In this section we look at 13 nitrogen-doped crystals, whose gap between filled and empty levels and maximum atomic spin moment were calculated with HSE06 in the unnamed plane-wave code and are given in the table below. Before these calculations were made, the crystal structures had been relaxed with a different method, PBE.

<table>
<tr><th>crystal</th><th>crystal structure</th><th>defect</th><th>gap between filled and empty levels (eV)</th><th>max. spin moment of an atom (μB)</th></tr>
<tr><td>InGaZnO4</td><td>R3m</td><td>N-doped, cell of 28 atoms</td><td>0.00</td><td>0.567</td></tr>
<tr><td>Ba2ZrSnO6</td><td>Fm-3m</td><td>N-doped, cell of 40 atoms</td><td>0.00</td><td>0.680</td></tr>
<tr><td>La2LuYO6</td><td>Pm</td><td>N-doped, cell of 40 atoms</td><td>2.32</td><td>0.749</td></tr>
<tr><td>RbNaH2O2</td><td>Pm</td><td>N-doped, +1% biaxial strain in the (001) plane, cell of 36 atoms</td><td>2.91</td><td>0.234</td></tr>
<tr><td>Zn2GeSnO6</td><td>R3</td><td>N-doped, cell of 40 atoms</td><td>2.63</td><td>0.636</td></tr>
<tr><td>Al2S3</td><td>Cc</td><td>N-doped, cell of 30 atoms</td><td>1.86</td><td>0.567</td></tr>
<tr><td>Mg2TiGeO6</td><td>R3</td><td>N-doped, cell of 40 atoms</td><td>2.89</td><td>0.622</td></tr>
<tr><td>TiSi2O6</td><td>C2</td><td>N-doped, cell of 36 atoms</td><td>2.48</td><td>0.549</td></tr>
<tr><td>Mn3O4</td><td>I4_1/amd</td><td>N-doped, cell of 28 atoms</td><td>1.49</td><td>4.050</td></tr>
<tr><td>ZnO</td><td>wurtzite</td><td>N-doped, cell of 36 atoms</td><td>0.00</td><td>0.449</td></tr>
<tr><td>NbBiO4</td><td>Pnna</td><td>N-doped, cell of 48 atoms</td><td>2.18</td><td>0.653</td></tr>
<tr><td>PbTiO3</td><td>Cmm2</td><td>N-doped, −2.4% biaxial strain in the (110) plane, cell of 40 atoms</td><td>1.35</td><td>0.589</td></tr>
<tr><td>La2O3</td><td>P-3m1</td><td>N-doped, cell of 30 atoms</td><td>0.00</td><td>0.730</td></tr>
</table>

Comparing the gap between filled and empty levels with the maximum atomic spin moment, we find no clear pattern connecting the two for these crystals. Of the crystals in the table, N-doped Mn3O4 has the largest maximum atomic spin moment, 4.050 μB, and N-doped RbNaH2O2 the smallest, 0.234 μB.